**Calculated Young's modulus, maximum zone-centre phonon frequency without LO shift, Poisson's ratio and transverse speed of sound of crystals that contain oxygen**

For 9 crystals that contain oxygen, the Young's modulus, maximum zone-centre phonon frequency without LO shift, Poisson's ratio and transverse speed of sound given below were calculated with SevenNet-0 in SevenNet.

```
crystal    structure  Young's modulus (GPa)  max. phonon at Γ, no LO shift (cm⁻¹)  Poisson's ratio  transverse speed of sound (km/s)
In3AsO6           R3                     67                                   581           0.3864                             1.937
MgZn2CdO4         Cm                     92                                   524           0.3685                             2.557
GdGaO3          C2/m                    109                                   639           0.3668                             2.487
ScZnInO4         R3m                    131                                   585           0.3512                             3.036
Ca2IrSnO6     P4/mmm                    139                                   783           0.3518                             2.867
Sr3ZrRuO7       I4mm                    153                                   635           0.2963                             3.313
Mg4CdO5         Immm                    185                                   583           0.2915                             3.962
HfWO4         P4/mmm                    201                                   566           0.3327                             2.642
CsLaGe2O6     P4/mmm                    221                                   537           0.2430                             3.577
```

Among these crystals, the Young's modulus is highest for CsLaGe2O6 (221 GPa) and lowest for In3AsO6 (67 GPa). Crystals with a higher Poisson's ratio tend to have a lower Young's modulus. Ca2IrSnO6 is an exception: its Poisson's ratio is higher than that of ScZnInO4 (0.3518 against 0.3512), yet its Young's modulus is higher (139 GPa against 131 GPa).